The table below lists the surface energy, work function and density of states near the Fermi level of 8 films with (110) faces, which we calculate with PBEsol in VASP 6.6.1.

```
crystal         crystal structure    film  surface energy (J/m²)  work function (eV)  DOS within 0.2 eV of the Fermi level (states/eV per atom)
Th3B2C3(110)                 P2/m  13.0 Å                    1.2                 2.8                                                       0.37
LiGaAu(110)          half-Heusler  19.1 Å                    0.7                 3.5                                                       0.39
ScVAl2(110)                  Pmmm   9.1 Å                    1.6                 3.9                                                       1.22
ScInCu2(110)              Heusler   6.7 Å                    1.5                 4.2                                                       0.64
TaWMo(110)                   I4mm   4.5 Å                    3.2                 4.6                                                       1.30
VIr(110)                   P4/mmm   9.6 Å                    3.3                 4.8                                                       1.14
Co3Ru2Si5(110)             P4/mmm   4.1 Å                    1.6                 5.1                                                       0.65
VNiPt(110)                   Pmmm   6.4 Å                    2.3                 5.1                                                       0.81
```

The table shows a tendency for surface energy and work function to rise together. Compare TaWMo(110) with Co3Ru2Si5(110): TaWMo(110) has the higher surface energy, 3.2 J/m² against 1.6 J/m², while its work function of 4.6 eV is smaller than the 5.1 eV of Co3Ru2Si5(110).